**Elastic constant C12 and Poisson's ratio of crystals that contain arsenic: calculated values**

We calculated the elastic constant C12 and Poisson's ratio of 17 crystals that contain arsenic with LDA, using SIESTA, and collected the results in the table below.

| crystal | C12 (GPa) | Poisson's ratio |
|---|---|---|
| Mg2AsBr (R3m) | 38 | 0.361 |
| GaInBiAs (R3m) | 37 | 0.299 |
| YAsO4 (I4_1/amd) | 47 | 0.330 |
| ZnGeAs2 (I-42d) | 53 | 0.264 |
| AlIn2As3 (P-3m1) | 56 | 0.344 |
| Mg4AsBr5 (P-62m) | 43 | 0.390 |
| InAs (rock salt) | 34 | 0.317 |
| ZrCoAs (half-Heusler) | 104 | 0.276 |
| Al2CuAsSe2 (I-4m2) | 40 | 0.322 |
| TiAs (rock salt) | 37 | 0.273 |
| Mg3As2 (P-3m1) | 51 | 0.306 |
| CsZn4AsP2 (P4/mmm) | 21 | 0.236 |
| YAlAs2 (P4/mmm) | 67 | 0.280 |
| Al3As2P (I-4m2) | 32 | 0.268 |
| Mg4AsCl5 (P-62m) | 51 | 0.395 |
| InAs (zinc blende) | 49 | 0.301 |
| Mg4AsBr3Cl2 (P-62m) | 47 | 0.378 |

No clear relation between the elastic constant C12 and the Poisson's ratio was found in this table. For the 3 crystals that contain bromine, the mean Poisson's ratio came to 0.376. For the remaining crystals it came to 0.301. The highest Poisson's ratio in the table was found for Mg4AsCl5, at 0.395, and the lowest for CsZn4AsP2, at 0.236.